# Calculated band gap and electron affinity of films that contain zinc

For 12 films that contain zinc, the band gap and electron affinity were calculated with PBEsol, using the unnamed plane-wave code, and are given below.

\begin{tabular}{lrrrr}
\hline
crystal & crystal structure & film & band gap (eV) & electron affinity (eV) \\
\hline
TaZn2N3(100) & Cmc2\_1 & 14.6 Å & 2.12 & 3.6 \\
MgZn2N2(11-20) & P-3m1 & 6.6 Å & 0.69 & 3.8 \\
Zn3Hg2Se5(100) & Imm2 & 6.2 Å & 1.31 & 4.2 \\
ZnCdSe2(11-20) & P3m1 & 12.4 Å & 1.44 & 4.3 \\
Zn5Te3S2(11-20) & R3m & 4.1 Å & 2.61 & 3.0 \\
ZnO(10-10) & wurtzite & 5.6 Å & 1.29 & 4.6 \\
Zn5Se2S3(100) & C2 & 13.0 Å & 1.38 & 4.3 \\
Zn3CdO4(100) & – & 11 Å, Cd at the surface & 0.66 & 4.9 \\
Zn5TeSe4(100) & I-4m2 & 8.1 Å & 1.60 & 3.8 \\
Zn5Te2S3(100) & C2 & 17.8 Å & 1.15 & 4.3 \\
TiZnO3(10-11) & R-3 & 16.7 Å & 2.82 & 3.9 \\
Mg3ZnO4(10-10) & – & 12 Å, Zn at the surface & 2.15 & 3.7 \\
\hline
\end{tabular}

Crystals with a larger electron affinity mostly had a smaller band gap. The tendency did not hold for ZnCdSe2(11-20) and MgZn2N2(11-20). ZnCdSe2(11-20) had an electron affinity of 4.3 eV and a band gap of 1.44 eV, while MgZn2N2(11-20) had 3.8 eV and 0.69 eV, so the larger electron affinity came with the larger band gap. The largest band gap in the table, 2.82 eV, was found for TiZnO3(10-11). The smallest, 0.66 eV, was found for Zn3CdO4(100).